8 films that contain selenium, band gap and electron affinity. All values calculated with PBEsol in VASP 6.6.1. The calculations use structures relaxed earlier with LDA.

```
crystal             crystal structure                     film  band gap (eV)  electron affinity (eV)
Ge3Se2O4(101)                       –   7 Å, Se at the surface            0.7                     4.6
BiSeI(010)                       Pnma                    4.2 Å            1.8                     4.2
Zn3Cd2Se2S3(11-20)                R3m                    3.9 Å            2.5                     3.4
Hg2TeSe(11-20)                   P3m1                    8.8 Å            0.8                     4.4
Cd3TeSe2(10-10)                     –  11 Å, Te at the surface            0.8                     4.2
TlSe(101)                      I4/mcm                   10.3 Å            0.5                     4.4
Cd2TeSe(11-20)                   P3m1                    8.8 Å            1.6                     3.9
CdSe(10-10)                         –  11 Å, Se at the surface            1.2                     4.4
```

Of the crystals listed, Ge3Se2O4(101) has the largest electron affinity and Zn3Cd2Se2S3(11-20) the smallest. Electron affinity and band gap tend to move in opposite directions: where electron affinity is larger, band gap is mostly smaller. Compare CdSe(10-10) and Cd3TeSe2(10-10): electron affinity 4.4 eV against 4.2 eV, band gap 1.2 eV against 0.8 eV. Here the larger electron affinity comes with a band gap that is larger. Crystals that contain cadmium (4 of them) average 4.0 eV in electron affinity. The remaining crystals average 4.4 eV.